Results for crystals that contain silicon: Fermi velocity, formation energy and mean nearest-neighbour distance

All values below come from PBE calculations in VASP 6.6.1 and give the Fermi velocity, formation energy and mean nearest-neighbour distance of 9 crystals that contain silicon.

```
crystal	structure	mean Fermi velocity (×10⁵ m/s)	formation energy (eV/atom)	mean nearest-neighbour distance (Å)
InSi	rock salt	12.01	0.43	2.82
Si3C	Fmm2	6.06	0.24	1.95
NbVSi2	Cmmm	4.91	-0.30	2.51
HgSiSb2	R3m	4.37	0.23	2.67
HfTiSi2	Pmmm	4.36	-0.47	2.69
TiNbSi2	Cmmm	4.22	-0.43	2.58
RuSi	P4/nmm	3.81	-0.47	2.41
ZrNbSiC	R3m	3.41	-0.59	2.36
NbSiN2	P3m1	2.27	-0.71	1.84
```

Of all entries, InSi has the highest Fermi velocity, 12.01 ×10⁵ m/s, and NbSiN2 the lowest, 2.27 ×10⁵ m/s. A higher Fermi velocity mostly goes with a higher formation energy. Compare NbVSi2 with HgSiSb2: the Fermi velocity of NbVSi2 is higher at 4.91 ×10⁵ m/s (against 4.37 ×10⁵ m/s), but its formation energy of −0.30 eV/atom is lower than the 0.23 eV/atom of HgSiSb2.